# Table of band gaps for crystals that contain oxygen

Calculations with PBEsol in FLEUR MaX-R8.1 gave the band gaps of 10 crystals that contain oxygen, which are collected in this table. Before these calculations, all structures had been relaxed with PBE. The mean atomic mass in the table was not a result of the calculations but followed from the formula.

| crystal | mean atomic mass (u) | band gap (eV) |
|---|---|---|
| FeNi2O3 (P-3m1) | 37 | 0.0 |
| SmO (rock salt) | 83 | 0.0 |
| SrRuO3 (cubic perovskite) | 47 | 0.0 |
| TaCrO4 (Cmmm) | 49 | 0.0 |
| SnO2 (fluorite) | 50 | 0.0 |
| NbAlSn2O6 (P4/mmm) | 45 | 0.6 |
| TiO2 (fluorite) | 27 | 1.1 |
| BaTi2PbO6 (Fm-3m) | 54 | 1.8 |
| HfO2 (Pnma) | 70 | 3.3 |
| Y2O3 (Ia-3) | 45 | 4.0 |

Sorting the crystals by mean atomic mass did not bring the band gaps into any clear order.